This table holds calculated volume per atom, transverse speed of sound and elastic constant C12 for 14 crystals of four elements. The method is LDA, and the program is SIESTA. LDA tends to give slightly smaller volumes than measured. The densities are then slightly too high.

\begin{tabular}{lrrrr}
\hline
crystal & structure & volume per atom (Å³) & transverse speed of sound (km/s) & C12 (GPa) \\
\hline
GaInBiAs & R3m & 29.432 & 1.903 & 36.9 \\
In3AuP2Te2 & P-4m2 & 28.445 & 1.774 & 42.8 \\
MgZnPI & P3m1 & 26.447 & 1.448 & 50.1 \\
Mg4AsBr3Cl2 & P-62m & 25.289 & 1.809 & 47.4 \\
CuTeCN & P6\_3mc & 22.540 & 1.755 & 34.2 \\
CsZn4AsP2 & P4/mmm & 20.403 & 2.438 & 21.3 \\
Hf4CoIr3Sb4 & P-43m & 19.453 & 2.511 & 132.0 \\
Al2CuAsS2 & I-4m2 & 19.245 & 3.146 & 42.9 \\
LiAlPtSn & F-43m & 15.811 & 1.501 & 107.1 \\
HfMnIrGe & F-43m & 14.121 & 2.200 & 159.1 \\
TiMnIrGe & F-43m & 12.893 & 3.079 & 184.6 \\
Sr2TiNbO6 & P4/mmm & 12.154 & 4.511 & 157.3 \\
LiAgGeN2 & P-4m2 & 11.697 & 3.034 & 87.5 \\
ZrMoCN & R3m & 10.940 & 4.662 & 195.2 \\
\hline
\end{tabular}

The elastic constant C12 ranges from 21.3 GPa for CsZn4AsP2 up to 195.2 GPa for ZrMoCN. Crystals with a larger volume per atom mostly have a lower elastic constant C12. In3AuP2Te2 and CsZn4AsP2 go against this. In3AuP2Te2 has the larger volume per atom, 28.445 Å³ to 20.403 Å³, while its elastic constant C12 of 42.8 GPa is higher than the 21.3 GPa of CsZn4AsP2.